Mean nearest-neighbour distance, band gap and density of crystals of space group P2_1/m

For 8 crystals of space group P2_1/m, the table reports mean nearest-neighbour distance, band gap and density as obtained from calculations with rev-vdW-DF2. These calculations were carried out in VASP.

| crystal | mean nearest-neighbour distance (Å) | band gap (eV) | density (g/cm³) |
|---|---|---|---|
| ZrTe3 | 2.9213 | 0.0 | 6.8 |
| Si4Sb3Br3 | 2.5042 | 0.0 | 4.0 |
| SnTeSe | 2.8163 | 0.0 | 6.0 |
| HfPtSe4 | 2.5772 | 0.5 | 8.1 |
| Pb2TeSe | 3.1238 | 0.6 | 8.1 |
| GeSnS2 | 2.5200 | 0.8 | 4.6 |
| Sn3SO6 | 1.8444 | 2.3 | 5.2 |
| SbAsO4 | 1.7736 | 3.0 | 4.9 |

A mean density of 7.4 g/cm³ is found for the 3 crystals that contain selenium. The other crystals give a mean of 5.1 g/cm³. The data show a tendency for the density and the mean nearest-neighbour distance to move together. A crystal with a higher density mostly has a larger mean nearest-neighbour distance. The trend does not hold for Sn3SO6 relative to GeSnS2. The density is higher for Sn3SO6 (5.2 g/cm³) than for GeSnS2 (4.6 g/cm³). The mean nearest-neighbour distance of Sn3SO6 (1.8444 Å) is nonetheless smaller than that of GeSnS2 (2.5200 Å).